**Defect formation energy and gap between filled and empty levels for a set of point defects in crystals that contain nitrogen**

Each row of the table is one of 8 point defects in crystals that contain nitrogen, and the columns give its defect formation energy and gap between filled and empty levels. The numbers were calculated in GPAW 26.7.0 with PBE.

| crystal | crystal structure | defect | defect formation energy (eV) | gap between filled and empty levels (eV) |
|---|---|---|---|---|
| Si2GeN4 | P2_1/m | Ge-on-Si antisite (site 1 of 2), cell of 28 atoms | 2.5 | 3.49 |
| AlIn7N8 | P-42m | Al interstitial, cell of 33 atoms | 2.1 | 0.00 |
| SiGeSnN4 | Cm | Ge-on-Sn antisite, cell of 28 atoms | −0.9 | 1.07 |
| Mg2SiGeN4 | Pc | Ge-on-Mg antisite (site 2 of 2), cell of 32 atoms | 4.1 | 1.72 |
| Si5GeN8 | R-3m | Ge-on-Si antisite (6-fold site), cell of 28 atoms | 2.7 | 2.19 |
| SiGe5N8 | I-4 | N vacancy (next to 3 Ge), cell of 27 atoms | 2.1 | 0.00 |
| Si4GeSnN8 | Pm | Si vacancy (site 4 of 4), cell of 27 atoms | 10.7 | 0.00 |
| Ge3N4 | P6_3/m | Cu interstitial, cell of 29 atoms | 3.0 | 0.00 |

Sorting by gap between filled and empty levels does not put the crystals in any recognisable order of defect formation energy.